The table lists the substitution energy and maximum atomic spin moment of 17 manganese-doped crystals, calculated with r2SCAN in VASP 6.6.1.

```
crystal    crystal structure                      defect  substitution energy (eV)  max. spin moment of an atom (μB)
PtTe               NiAs type  Mn-doped, cell of 32 atoms                    -0.559                               4.1
Ti                       fcc  Mn-doped, cell of 27 atoms                    -0.010                               3.7
CoSi                   P2_13  Mn-doped, cell of 32 atoms                     1.114                               3.7
FeBO3                   R-3c  Mn-doped, cell of 40 atoms                    -0.924                               4.1
TiS                  WC type  Mn-doped, cell of 36 atoms                     2.010                               3.8
MoB                     Cmcm  Mn-doped, cell of 28 atoms                     0.291                               3.1
Mg6GaCu                 Amm2  Mn-doped, cell of 32 atoms                     0.106                               4.0
TiPt3             Cu3Au type  Mn-doped, cell of 32 atoms                     0.316                               3.6
Al3Co                 P4/mmm  Mn-doped, cell of 32 atoms                     0.740                               2.9
NaFeO2              P4_12_12  Mn-doped, cell of 32 atoms                    -0.159                               3.8
TiTaC2                P4/mmm  Mn-doped, cell of 32 atoms                     3.116                               3.2
BaAl9Fe2              P6/mmm  Mn-doped, cell of 24 atoms                     0.208                               2.4
Cu2ZnSnS4              I-42m  Mn-doped, cell of 32 atoms                    -0.336                               4.0
SiC              zinc blende  Mn-doped, cell of 32 atoms                     2.966                               3.0
TaRuSb          half-Heusler  Mn-doped, cell of 24 atoms                     1.506                               1.5
Nb2C               CdI2 type  Mn-doped, cell of 27 atoms                     1.279                               3.3
PbTiO3                  P4mm  Mn-doped, cell of 40 atoms                     4.576                               2.7
```

On the whole, the maximum atomic spin moment and the substitution energy move in opposite directions: where the maximum atomic spin moment is larger, the substitution energy is mostly lower. Not every pair follows the tendency. Mn-doped TiS has the larger maximum atomic spin moment (3.8 μB, compared with 2.4 μB for Mn-doped BaAl9Fe2), yet its substitution energy is higher (2.010 eV, compared with 0.208 eV).

All defects are taken as neutral. Their energies refer to atoms exchanged with the pure elements.